**Formation energy, volume per atom and density for a set of crystals that contain nitrogen**

r2SCAN calculations performed in the unnamed plane-wave code provide the formation energy, volume per atom and density of the 12 crystals that contain nitrogen collected here. The mean atomic mass listed in the table is obtained from the formula and does not depend on the calculations.

| crystal | formation energy (eV/atom) | mean atomic mass (u) | volume per atom (Å³) | density (g/cm³) |
|---|---|---|---|---|
| TiWCN (R3m) | -0.795 | 64 | 10.05 | 10.65 |
| In6AsPN4 (P3m1) | -0.018 | 71 | 18.90 | 6.23 |
| Hf2CN (Pmmn) | -1.592 | 96 | 12.06 | 13.19 |
| ZrV6N7 (R-3) | -1.245 | 35 | 9.24 | 6.35 |
| InBiC3N6 (R3c) | 0.064 | 40 | 15.80 | 4.24 |
| ZrNb3N4 (P-6m2) | -1.438 | 53 | 10.96 | 8.07 |
| InBSbN (R3m) | 0.042 | 65 | 17.33 | 6.26 |
| Ti3NbN4 (Pm-3m) | -1.735 | 37 | 9.83 | 6.17 |
| HfNb2CN2 (P3m1) | -1.202 | 67 | 11.24 | 9.96 |
| In3AsN2 (Cmc2_1) | -0.111 | 75 | 18.96 | 6.53 |
| GaIn3AsN3 (P3m1) | 0.014 | 66 | 17.13 | 6.44 |
| ZrHf2C2N (P-3m1) | -1.435 | 81 | 12.42 | 10.84 |

A larger volume per atom is, for most entries, accompanied by a higher formation energy. One exception concerns In3AsN2 and InBiC3N6. The volume per atom is larger for In3AsN2 (18.96 Å³) than for InBiC3N6 (15.80 Å³), whereas the formation energy is lower for In3AsN2 (-0.111 eV/atom) than for InBiC3N6 (0.064 eV/atom). The mean volume per atom is 17.62 Å³ for the 5 crystals that contain indium and 10.83 Å³ for all other crystals in the table. In3AsN2 and ZrV6N7 mark the two ends of the volume per atom range, at 18.96 Å³ and 9.24 Å³ respectively.